The table lists band gap, surface energy and mean nearest-neighbour distance for 8 films with (11-20) faces. All values were calculated with PBE in GPAW 26.7.0.

| crystal | crystal structure | film | band gap (eV) | surface energy (J/m²) | mean nearest-neighbour distance (Å) |
|---|---|---|---|---|---|
| SnGeSiC(11-20) | R3m | 7.5 Å | 0.2 | 1.03 | 2.07 |
| CuAgBr2(11-20) | R3m | 4.2 Å | 1.3 | 0.04 | 2.45 |
| Si2Pb(11-20) | P3m1 | 4.2 Å | 0.6 | 0.57 | 2.49 |
| AlGa3SbAs3(11-20) | P3m1 | 10.3 Å | 1.0 | 0.45 | 2.50 |
| KTiS2(11-20) | R-3m | 3.7 Å | 0.3 | 0.16 | 2.60 |
| Hg2TeSe(11-20) | P3m1 | 9.1 Å | 0.8 | 0.07 | 2.70 |
| In2Te3(11-20) | R-3m | 4.3 Å | 1.1 | 0.08 | 2.81 |
| Ba2AgAuBi2(11-20) | P-6m2 | 7.5 Å | 0.0 | 0.56 | 3.03 |

At the top of the range is CuAgBr2(11-20), with the largest band gap: 1.3 eV. At the bottom is Ba2AgAuBi2(11-20), with 0.0 eV. Look at band gap and surface energy side by side. A larger band gap usually comes with a lower surface energy. One exception is SnGeSiC(11-20) compared with Ba2AgAuBi2(11-20). The band gap of SnGeSiC(11-20) is larger (0.2 eV against 0.0 eV). Its surface energy, 1.03 J/m², is still higher than the 0.56 J/m² of Ba2AgAuBi2(11-20).